Formation energy and mean nearest-neighbour distance for crystals that contain silver

Each of the 17 crystals that contain silver below appears with its formation energy and mean nearest-neighbour distance, computed with MACE-MPA-0 in MACE.

```
crystal	structure	formation energy (eV/atom)	mean nearest-neighbour distance (Å)
Na2NbAgO4	P-6m2	-1.631	2.078
GaAgO2	R3m	-1.291	2.065
Li2Ag2BrCl3	Pmm2	-1.152	2.667
Ag3PO3	R3c	-0.919	1.939
AlGaAg2S4	I-4	-0.648	2.360
AlGaAg2Se4	I-4	-0.552	2.495
Li4AlAgAu2	R-3m	-0.395	2.657
Li8Ag4Bi3Sb	P-43m	-0.388	2.895
AlGaAg2Te4	I-4	-0.357	2.703
GaAgTe2	I-42d	-0.319	2.714
TiAlCoAg	P4mm	-0.287	2.568
Al2AgAu	Pm	-0.221	2.642
AgPS3	C2/m	-0.180	2.160
ZrAg5Sn2	Pmm2	-0.062	2.956
In3Ag2Au9Pd	P3m1	-0.043	2.776
NiCuAg4Sb2	Pmm2	0.088	2.800
Ta2GaAg5	P-4m2	0.364	2.804
```

Where the formation energy is higher, the mean nearest-neighbour distance is in most cases larger too. One case against the tendency: AgPS3, with a higher formation energy than Li2Ag2BrCl3 (-0.180 eV/atom against -1.152 eV/atom), has a mean nearest-neighbour distance of 2.160 Å, which is smaller than the 2.667 Å of Li2Ag2BrCl3. The mean nearest-neighbour distance rises steadily along AlGaAg2S4 2.360 Å, AlGaAg2Se4 2.495 Å, AlGaAg2Te4 2.703 Å, where a single element is replaced by the next one down its group. Of all entries, ZrAg5Sn2 has the largest mean nearest-neighbour distance (2.956 Å) and Ag3PO3 the smallest (1.939 Å).